## A table of maximum gap near the Fermi level, defect formation energy and maximum atomic spin moment for aluminium vacancies

This table covers 16 aluminium vacancies. The maximum gap near the Fermi level, defect formation energy and maximum atomic spin moment shown for each were computed with r2SCAN, and the runs were done in GPAW 26.7.0.

```
crystal    crystal structure                                               defect  max. gap near the Fermi level (eV)  defect formation energy (eV)  max. spin moment of an atom (μB)
AlGaS3                    Cm           Al vacancy (4-fold site), cell of 29 atoms                                0.91                         5.361                              0.33
Al5AsP4                 Imm2  Al vacancy (next to 1 As and 3 P), cell of 29 atoms                                0.91                         5.233                              0.26
Al4As3P                P-43m                         Al vacancy, cell of 31 atoms                                1.00                         4.782                              0.26
Al2CO                  P-6m2   Al vacancy (next to 3 C and 2 O), cell of 31 atoms                                1.08                         5.957                              0.10
Al2AsP                   R3m  Al vacancy (next to 1 As and 3 P), cell of 27 atoms                                1.30                         5.233                              0.25
ZnAlInSe4                I-4                         Al vacancy, cell of 34 atoms                                1.39                         5.464                              0.27
Y3AlN4                 P-43m                         Al vacancy, cell of 31 atoms                                1.79                         6.952                              0.08
Al2S3                     Cc           Al vacancy (site 2 of 2), cell of 29 atoms                                2.57                         2.480                              0.25
ZnAl4CdO8              F-43m                         Al vacancy, cell of 27 atoms                                2.97                        12.011                              0.35
ScAl2InO6                 R3           Al vacancy (site 1 of 2), cell of 39 atoms                                3.39                        12.899                              0.37
Al4GeO8                 C2/m           Al vacancy (4-fold site), cell of 25 atoms                                3.46                        12.691                              0.50
Al3InO6                   R3           Al vacancy (site 2 of 3), cell of 39 atoms                                3.54                        12.905                              0.38
LuAl3O6                   R3           Al vacancy (site 2 of 3), cell of 39 atoms                                5.40                        12.353                              0.28
Al2SiO5                  P-1           Al vacancy (site 4 of 4), cell of 31 atoms                                5.62                        12.953                              0.44
Al2O3                    R-3           Al vacancy (site 3 of 3), cell of 39 atoms                                5.92                        11.703                              0.42
AlF3               ReO3 type                         Al vacancy, cell of 31 atoms                                8.03                        19.478                              0.34
```

Averaged over the 3 crystals that contain phosphorus, the maximum gap near the Fermi level is 1.07 eV. For the rest of the table it is 3.54 eV. On the whole, a higher defect formation energy goes with a larger maximum gap near the Fermi level, but not in every case. One exception is the Al vacancy in AlGaS3, with a defect formation energy of 5.361 eV and a maximum gap near the Fermi level of 0.91 eV, compared with the Al vacancy in Al2S3, with a defect formation energy of 2.480 eV and a maximum gap near the Fermi level of 2.57 eV. Its defect formation energy is higher, but its maximum gap near the Fermi level is smaller. The Al vacancy in ScAl2InO6 and the Al vacancy in Al2O3 also go against the tendency. The defect formation energy of the Al vacancy in ScAl2InO6 is higher (12.899 eV against 11.703 eV), but its maximum gap near the Fermi level (3.39 eV) is smaller than that of the Al vacancy in Al2O3 (5.92 eV).